Crystals of space group Ima2: formation energy, maximum atomic spin moment and volume per atom

We calculated the formation energy, maximum atomic spin moment and volume per atom of 7 crystals of space group Ima2. The method was PBE+U, and the program was VASP. The mean atomic mass is given for reference. It is obtained from the formula, not from the calculations.

| crystal | formation energy (eV/atom) | max. spin moment of an atom (μB) | mean atomic mass (u) | volume per atom (Å³) |
|---|---|---|---|---|
| Mg2AlNiO5 | −2.492 | 1.3 | 23.81 | 10.1 |
| Na2CaCoF7 | −3.041 | 3.3 | 25.27 | 15.1 |
| Ca2VMnO5 | −2.739 | 4.1 | 29.56 | 13.1 |
| MgV2CdO7 | −2.280 | 0.0 | 31.87 | 11.5 |
| CrAlCd2O5 | −2.008 | 2.9 | 42.64 | 12.0 |
| Ba2MnInO5 | −2.466 | 3.9 | 58.27 | 16.1 |
| Gd2Co2IrGe5 | −0.609 | 6.9 | 98.77 | 17.3 |

Of all crystals listed, Gd2Co2IrGe5 has the largest volume per atom (17.3 Å³). Mg2AlNiO5 has the smallest volume per atom (10.1 Å³). There is a tendency for volume per atom and maximum atomic spin moment to move in the same direction. Crystals with a larger volume per atom mostly show a larger maximum atomic spin moment. An example against the trend is Na2CaCoF7. Its volume per atom of 15.1 Å³ exceeds the 13.1 Å³ of Ca2VMnO5. Its maximum atomic spin moment of 3.3 μB is nonetheless smaller than that of Ca2VMnO5, which is 4.1 μB.

Calculations of this kind do not show whether all of these crystals can be made. Some of them exist only on paper.